Calculated effective hole mass, effective electron mass and lattice parameter a for crystals of space group P3m1

This table holds effective hole mass, effective electron mass and lattice parameter a for 8 crystals of space group P3m1. The values come from LDA calculations run in CP2K 2026.2.

| crystal | hole mass (mₑ) | electron mass (mₑ) | a (Å) |
|---|---|---|---|
| YAlBN3 | 0.8 | 0.3 | 3.0927 |
| MgZn2CdO4 | 0.6 | 0.2 | 3.2857 |
| SiPbC2 | 0.4 | 0.3 | 3.3417 |
| Al2BP3 | 0.3 | 0.3 | 3.6115 |
| Al2GaAsP2 | 0.3 | 0.3 | 3.8818 |
| Al4Sb3As | 0.2 | 0.1 | 4.2204 |
| Si11Ge | 0.2 | 0.3 | 3.8219 |
| Al2GaAs3 | 0.2 | 0.1 | 3.9805 |

Crystals with a larger effective hole mass mostly have a smaller lattice parameter a. Compare Al2GaAsP2 with Si11Ge. With 0.3 mₑ, Al2GaAsP2 has a larger effective hole mass than Si11Ge (0.2 mₑ), and still its lattice parameter a of 3.8818 Å is larger than that of Si11Ge, which is 3.8219 Å. Of all entries, Al4Sb3As has the largest lattice parameter a (4.2204 Å) and YAlBN3 the smallest lattice parameter a (3.0927 Å).